For each of 7 crystals of space group Pm, the table gives density of states at the Fermi level and formation energy. Values are results of PBE calculations carried out with GPAW 26.7.0.

\begin{tabular}{lrr}
\hline
crystal & DOS at the Fermi level (states/eV per atom) & formation energy (eV/atom) \\
\hline
Au3Pd3Sn2 & 0.410 & -0.28 \\
Ni3PtGe4 & 0.359 & -0.35 \\
Ge3Sn2C3 & 0.358 & 0.71 \\
Ag3Au3Sn2 & 0.305 & -0.07 \\
Cu3Au3Sn2 & 0.287 & -0.03 \\
PdPtSiGe & 0.266 & -0.52 \\
Ge3Sn2Pb3 & 0.177 & 0.17 \\
\hline
\end{tabular}

The formation energy and the density of states at the Fermi level show no consistent trend with respect to each other here.